The table lists the density of states near the Fermi level and defect formation energy of 18 point defects in crystals that contain carbon. All values were calculated with PBEsol in Quantum ESPRESSO 7.5.

```
crystal    crystal structure                                                                                       defect  DOS within 0.4 eV of the Fermi level (states/eV per atom)  defect formation energy (eV)
ZrNb2CN2              I4/mmm                                                            N-on-C antisite, cell of 30 atoms                                                      0.411                        −1.693
Si3GeSnC3               P3m1          C vacancy (site 1 of 3), −1.5% biaxial strain in the (0001) plane, cell of 31 atoms                                                      0.143                        −1.429
Ge3C                    P3m1                                                                  C vacancy, cell of 35 atoms                                                      0.197                        −0.901
Nb4C3                   R-3m                                                    C vacancy (site 2 of 2), cell of 27 atoms                                                      0.450                        −0.382
TaNbC2                  R-3m                                                   C vacancy (next to 6 Nb), cell of 31 atoms                                                      0.348                         0.302
ZrVC2                 P4/mmm  C vacancy (next to 2 V and 4 Zr), +1.5% biaxial strain in the (001) plane, cell of 31 atoms                                                      0.436                         0.374
Hf5C4N                  R-3m                                                             O interstitial, cell of 31 atoms                                                      0.172                         1.006
NbC              zinc blende                                                                  C vacancy, cell of 31 atoms                                                      0.541                         1.456
LaNi2B2C              I4/mmm                                                           Ni-on-B antisite, cell of 30 atoms                                                      0.396                         1.950
Nb3CN2                 P-6m2                                                             N interstitial, cell of 25 atoms                                                      0.236                         2.045
Ti4AlCdC2              P-6m2                                                                 Al vacancy, cell of 31 atoms                                                      0.635                         2.998
TaC                   I4/mmm                        Ta vacancy, −1.6% biaxial strain in the (001) plane, cell of 31 atoms                                                      0.308                         3.025
Si5C3                     Pm                                                   Si vacancy (site 2 of 5), cell of 31 atoms                                                      0.193                         3.319
Hf4CN2                  Cmme                                                    N vacancy (site 2 of 2), cell of 27 atoms                                                      0.463                         3.448
ZrHf4CN4                 R3m                                                    N vacancy (site 1 of 4), cell of 29 atoms                                                      0.280                         3.483
Si6GeC5                   Cm                                             Si-on-C antisite (site 4 of 5), cell of 24 atoms                                                      0.104                         3.495
Zr4WC5                  R-3m                                                   Zr vacancy (site 2 of 2), cell of 29 atoms                                                      0.394                         9.483
Zr6C5N                 P-3m1                                                   Zr vacancy (site 3 of 3), cell of 35 atoms                                                      0.323                         9.795
```

In this table, the density of states near the Fermi level says little about the defect formation energy. Among these crystals, the defect formation energy of the Zr vacancy in Zr6C5N is highest, at 9.795 eV. The defect formation energy of the N-on-C antisite in ZrNb2CN2 is lowest, at −1.693 eV.